## Values of elastic constant C13, elastic constant C12 and Poisson's ratio for a set of crystals that contain niobium

The table lists elastic constant C13, elastic constant C12 and Poisson's ratio for 18 crystals that contain niobium. I calculated every value with PET-OMat-S, running UPET.

```json
[
  {"crystal": "NbIn2Ni9", "structure": "P4/mmm", "C13 (GPa)": 136.33, "C12 (GPa)": 137.7, "Poisson's ratio": 0.3051},
  {"crystal": "Nb3AlCu2", "structure": "P4/mmm", "C13 (GPa)": 122.74, "C12 (GPa)": 118.8, "Poisson's ratio": 0.3480},
  {"crystal": "Nb3W", "structure": "P4/mmm", "C13 (GPa)": 162.56, "C12 (GPa)": 204.4, "Poisson's ratio": 0.4497},
  {"crystal": "TiNbCu3", "structure": "I4mm", "C13 (GPa)": 124.11, "C12 (GPa)": 147.1, "Poisson's ratio": 0.3785},
  {"crystal": "Nb2Co9W", "structure": "R3m", "C13 (GPa)": 121.09, "C12 (GPa)": 155.8, "Poisson's ratio": 0.2753},
  {"crystal": "TaNbTe8", "structure": "P422", "C13 (GPa)": 9.74, "C12 (GPa)": 24.8, "Poisson's ratio": 0.3138},
  {"crystal": "Nb2CuRu", "structure": "P4mm", "C13 (GPa)": 158.40, "C12 (GPa)": 191.4, "Poisson's ratio": 0.3703},
  {"crystal": "NbAl2Ni", "structure": "I-4m2", "C13 (GPa)": 99.65, "C12 (GPa)": 135.9, "Poisson's ratio": 0.3464},
  {"crystal": "Nb5VN6", "structure": "P-6m2", "C13 (GPa)": 189.07, "C12 (GPa)": 210.2, "Poisson's ratio": 0.2867},
  {"crystal": "NbSi3Ge3C", "structure": "R3m", "C13 (GPa)": 67.19, "C12 (GPa)": 66.6, "Poisson's ratio": 0.3926},
  {"crystal": "Nb3Al5", "structure": "P4/mmm", "C13 (GPa)": 92.13, "C12 (GPa)": 148.5, "Poisson's ratio": 0.3086},
  {"crystal": "NbMo2CN2", "structure": "P3m1", "C13 (GPa)": 182.86, "C12 (GPa)": 193.9, "Poisson's ratio": 0.2588},
  {"crystal": "NbRu2Mo", "structure": "P4mm", "C13 (GPa)": 178.01, "C12 (GPa)": 221.7, "Poisson's ratio": 0.3815},
  {"crystal": "Ti2NbAl12Mo", "structure": "P4/mmm", "C13 (GPa)": 57.10, "C12 (GPa)": 94.0, "Poisson's ratio": 0.2068},
  {"crystal": "ErNbC2", "structure": "R-3m", "C13 (GPa)": 119.73, "C12 (GPa)": 100.0, "Poisson's ratio": 0.2105},
  {"crystal": "YNbPd", "structure": "I4mm", "C13 (GPa)": 85.20, "C12 (GPa)": 46.6, "Poisson's ratio": 0.3269},
  {"crystal": "NbAl2Ru", "structure": "I-4m2", "C13 (GPa)": 145.09, "C12 (GPa)": 179.2, "Poisson's ratio": 0.3807},
  {"crystal": "TiNb2CN2", "structure": "I4/mmm", "C13 (GPa)": 107.15, "C12 (GPa)": 240.1, "Poisson's ratio": 0.2624}
]
```

In terms of Poisson's ratio, the range runs from 0.2068 for Ti2NbAl12Mo up to 0.4497 for Nb3W. Between the elastic constant C13 and the Poisson's ratio there is no clear connection in these results. On average, the Poisson's ratio is 0.3775 for the 3 crystals that contain ruthenium and 0.3113 for the others.

Calculations of this kind don't show whether all of these crystals can actually be made, and some of them exist only on paper.